# Properties of crystals that contain aluminium: minimum direct gap and effective hole mass

The following entries cover 18 crystals that contain aluminium. Their minimum direct gap and effective hole mass are calculated values, obtained with PBE in SIESTA 5.4.2. All structures used here had first been relaxed with PBEsol. The column of mean atomic mass is fixed by the formula of each crystal and is not a computed result.

| crystal | structure | minimum direct gap (eV) | mean atomic mass (u) | hole mass (mₑ) |
|---|---|---|---|---|
| AlHO2 | Pa-3 | 5.476 | 15 | 1.091 |
| LaAlO3 | Imma | 3.872 | 43 | 1.536 |
| Al3InO6 | R3 | 3.810 | 29 | 2.181 |
| Zn2Al3InO8 | R-3m | 3.101 | 32 | 1.786 |
| LaAl2BO6 | R32 | 3.065 | 30 | 1.605 |
| Al4GaIn3O12 | R3 | 2.802 | 36 | 2.784 |
| ZrAl2PbO6 | R32 | 2.758 | 45 | 1.273 |
| Al2S3 | R-3c | 2.757 | 30 | 0.721 |
| Y3Al5N8 | Cm | 2.542 | 32 | 1.908 |
| Al4C3 | R-3m | 1.961 | 21 | 0.765 |
| AlAgW2O8 | C2/c | 1.899 | 53 | 1.848 |
| LaAl2SbO6 | R32 | 1.861 | 41 | 1.061 |
| Al4GaAs5 | Imm2 | 1.590 | 55 | 0.213 |
| Sc3Al2InN6 | P3m1 | 1.388 | 32 | 0.544 |
| Ba2VAlO6 | Pmm2 | 1.165 | 45 | 1.375 |
| SrTiAl2O6 | P4/mmm | 0.891 | 29 | 0.633 |
| Al6Sb5As | Pm | 0.803 | 70 | 0.189 |
| AlGa4SbAs4 | Cm | 0.504 | 73 | 0.109 |

In this table the largest effective hole mass belongs to Al4GaIn3O12 (2.784 mₑ) and the smallest to AlGa4SbAs4 (0.109 mₑ). A larger effective hole mass generally goes with a larger minimum direct gap in this table, with some exceptions. The tendency does not hold for Y3Al5N8 and AlHO2. With an effective hole mass of 1.908 mₑ, Y3Al5N8 exceeds AlHO2 (1.091 mₑ), while its minimum direct gap of 2.542 eV is smaller than the 5.476 eV of AlHO2. Ba2VAlO6 and Al2S3 also depart from the tendency: Ba2VAlO6 has the larger effective hole mass (1.375 mₑ against 0.721 mₑ), yet its minimum direct gap of 1.165 eV is smaller than the 2.757 eV of Al2S3. Crystals that contain arsenic, 3 in number, show a mean effective hole mass of 0.170 mₑ, compared with 1.407 mₑ for the rest.